### Results for films that contain gallium: band gap, ionisation energy and electron affinity

For 9 films that contain gallium, the band gap, ionisation energy and electron affinity were calculated with PBE+D3(BJ) using CP2K 2026.2, and the table gives the results. All calculations use structures previously relaxed with PBE.

```
crystal	crystal structure	film	band gap (eV)	ionisation energy (eV)	electron affinity (eV)
GaInAsN(11-20)	P3m1	3.8 Å	1.7	5.329	3.63
CsGaS2(001)	C2/c	13.8 Å	2.6	5.209	2.58
Ga3AlAs4(010)	Cm	10.2 Å	1.3	5.207	3.94
AlGaPN(11-20)	R3m	3.5 Å	2.5	5.859	3.40
GaN(110)	zinc blende	4.8 Å	1.2	5.525	4.33
Ga3SbAs2(11-20)	P3m1	6.3 Å	0.3	4.764	4.46
Al4GaP5(11-20)	R3m	5.8 Å	0.5	5.640	5.16
GaInSb2(11-20)	R3m	6.8 Å	0.2	4.628	4.44
GaAlAs2(11-20)	R3m	8.1 Å	1.1	5.153	4.04
```

The largest band gap in the table belongs to CsGaS2(001), at 2.6 eV, and the smallest to GaInSb2(11-20), at 0.2 eV. Where the band gap is larger, the electron affinity is usually smaller. Compare Al4GaP5(11-20) with GaInSb2(11-20): the band gap is 0.5 eV against 0.2 eV, while the electron affinity is 5.16 eV against 4.44 eV, so Al4GaP5(11-20) has the larger electron affinity despite the larger band gap.